Crystals of three elements: calculated elastic constant C12, elastic constant C33 and band gap

The elastic constant C12, elastic constant C33 and band gap in this table belong to 10 crystals of three elements and result from calculations with PBE in VASP.

| crystal | structure | C12 (GPa) | C33 (GPa) | band gap (eV) |
|---|---|---|---|---|
| TiRuO4 | P-42_1m | 218.55 | 314 | 0.0 |
| CdHg2Se3 | P3m1 | 34.05 | 71 | 0.0 |
| Al5As2P3 | I-4m2 | 29.56 | 116 | 1.5 |
| Ga2CS | R3m | 52.70 | 101 | 0.9 |
| AlInO3 | P6_3/mmc | 136.29 | 298 | 2.1 |
| ZrTiN2 | P4/mmm | 182.47 | 552 | 0.0 |
| LaAl3Ni | I4mm | 36.55 | 132 | 0.0 |
| In2BAs3 | P3m1 | 45.34 | 141 | 0.0 |
| HfTiN2 | P-6m2 | 147.75 | 579 | 0.0 |
| ZrSiO | P4/nmm | 97.36 | 403 | 0.0 |

You can see a tendency for the elastic constant C12 to be higher where the elastic constant C33 is higher. The tendency breaks for LaAl3Ni and Ga2CS. With 132 GPa against 101 GPa, the elastic constant C33 of LaAl3Ni is higher, yet its elastic constant C12 (36.55 GPa) is lower than that of Ga2CS (52.70 GPa). You find a further exception in HfTiN2 and TiRuO4. Although HfTiN2 has the higher elastic constant C33, 579 GPa compared with 314 GPa for TiRuO4, its elastic constant C12 of 147.75 GPa is lower than the 218.55 GPa of TiRuO4. Split the table into the 3 crystals that contain titanium and the rest. The mean elastic constant C33 is 482 GPa in the first group and 180 GPa in the second.